Calculated density of states near the Fermi level and surface energy of films with (11-20) faces that contain boron

The table below lists the density of states near the Fermi level and surface energy of 9 films with (11-20) faces that contain boron, calculated with r2SCAN in GPAW 26.7.0.

```
crystal          crystal structure    film  DOS within 0.2 eV of the Fermi level (states/eV per atom)  surface energy (J/m²)
HfB2(11-20)                 P6/mmm  10.9 Å                                                       0.39                   3.77
ZrB2(11-20)                 P6/mmm   7.9 Å                                                       0.39                   3.54
ZrBeB(11-20)                 P-6m2   6.8 Å                                                       0.55                   3.00
MoB2(11-20)                 P6/mmm   4.5 Å                                                       0.57                   2.35
TaB2(11-20)                 P6/mmm   7.7 Å                                                       0.22                   2.30
AlB2(11-20)                 P6/mmm   9.0 Å                                                       0.20                   2.14
YB2(11-20)                  P6/mmm  11.5 Å                                                       0.36                   2.09
SrHfB2C2(11-20)              P-3m1   8.9 Å                                                       0.30                   0.91
AlBSb2(11-20)                  R3m   6.0 Å                                                       0.18                   0.48
```

Among these crystals, the highest density of states near the Fermi level belongs to MoB2(11-20), at 0.57 states/eV per atom, and the lowest to AlBSb2(11-20), at 0.18 states/eV per atom. Crystals with a higher density of states near the Fermi level mostly have a higher surface energy as well. One case against the tendency: MoB2(11-20), with a higher density of states near the Fermi level than HfB2(11-20) (0.57 states/eV per atom against 0.39 states/eV per atom), has a surface energy of 2.35 J/m², which is lower than the 3.77 J/m² of HfB2(11-20). Likewise, the pair of YB2(11-20) and TaB2(11-20) does not follow the pattern, since YB2(11-20) has the higher density of states near the Fermi level (0.36 states/eV per atom against 0.22 states/eV per atom) while its surface energy (2.09 J/m²) is lower than that of TaB2(11-20) (2.30 J/m²).